## A table of Debye temperature, density and bulk modulus for crystals that contain scandium

Here we present Debye temperature, density and bulk modulus for 6 crystals that contain scandium, all calculated with PET-OMAD-S in UPET.

| crystal | structure | elastic Debye temperature (K) | density (g/cm³) | bulk modulus (GPa) |
|---|---|---|---|---|
| Sc2AlIn2N5 | R-3m | 630.92 | 6.207 | 194.85 |
| Sc2GaCu | P4/mmm | 358.82 | 5.306 | 84.65 |
| ScPdSb | half-Heusler | 298.22 | 7.282 | 101.15 |
| ScAlPd2 | Heusler | 288.27 | 7.549 | 132.91 |
| LaScAs2 | P4/mmm | 257.45 | 5.556 | 63.90 |
| La3ScP4 | Pm-3m | 256.28 | 4.835 | 63.30 |

Crystals with a higher Debye temperature tend to have a higher bulk modulus as well. For Sc2GaCu and ScAlPd2 the pattern is reversed: Sc2GaCu leads in Debye temperature (358.82 K against 288.27 K), yet its bulk modulus is lower (84.65 GPa against 132.91 GPa).